Below are the band gap, density, formation energy and density of states near the Fermi level of 16 crystals that contain arsenic. The values come from r2SCAN calculations done in VASP, not from measurement.

| crystal | structure | band gap (eV) | density (g/cm³) | formation energy (eV/atom) | DOS within 0.2 eV of the Fermi level (states/eV per atom) |
|---|---|---|---|---|---|
| CoPdSbAs | Pmm2 | 0.000 | 8.84 | -0.20 | 0.5 |
| Ga3AsP2 | P-3m1 | 0.000 | 5.48 | -0.04 | 0.4 |
| TaWMo2As4 | Pmm2 | 0.000 | 10.78 | -0.26 | 0.5 |
| AlB3AsN3 | Cm | 0.000 | 3.50 | -0.61 | 0.1 |
| ScAl2InAs4 | I4/mmm | 0.000 | 5.24 | -0.46 | 0.3 |
| Zn3TlAs2P | P-6m2 | 0.000 | 6.36 | -0.09 | 0.4 |
| WAs2 | C2/m | 0.000 | 10.84 | -0.07 | 0.4 |
| Zn3AsP | Cmme | 0.000 | 5.28 | -0.05 | 0.1 |
| HfTiAsC | P3m1 | 0.000 | 8.83 | -0.86 | 0.7 |
| ScTaZnAs | Pmmn | 0.000 | 8.15 | -0.41 | 0.4 |
| La2AsO2 | I4/mmm | 0.000 | 5.96 | -2.96 | 0.2 |
| Nb2WMoAs4 | Pmm2 | 0.000 | 9.42 | -0.44 | 0.5 |
| BAs | rock salt | 0.000 | 5.85 | 0.92 | 0.4 |
| BiAs3Te4Se2 | Imm2 | 0.000 | 6.70 | 0.10 | 0.5 |
| Sb2As2Te3Se3 | Pm | 0.000 | 6.01 | 0.05 | 0.1 |
| Al4As3N | Amm2 | 0.000 | 3.76 | -0.59 | 0.1 |

In most cases, the crystal with the higher density of states near the Fermi level also has the higher density. Compare BiAs3Te4Se2 and WAs2: BiAs3Te4Se2 has a higher density of states near the Fermi level, 0.5 states/eV per atom against 0.4 states/eV per atom, and still its density of 6.70 g/cm³ is lower than the 10.84 g/cm³ of WAs2. The highest density belongs to WAs2, at 10.84 g/cm³. The lowest belongs to AlB3AsN3, at 3.50 g/cm³. If we take only the 3 crystals that contain tungsten, the mean density is 10.35 g/cm³, compared with 6.15 g/cm³ for the remaining ones.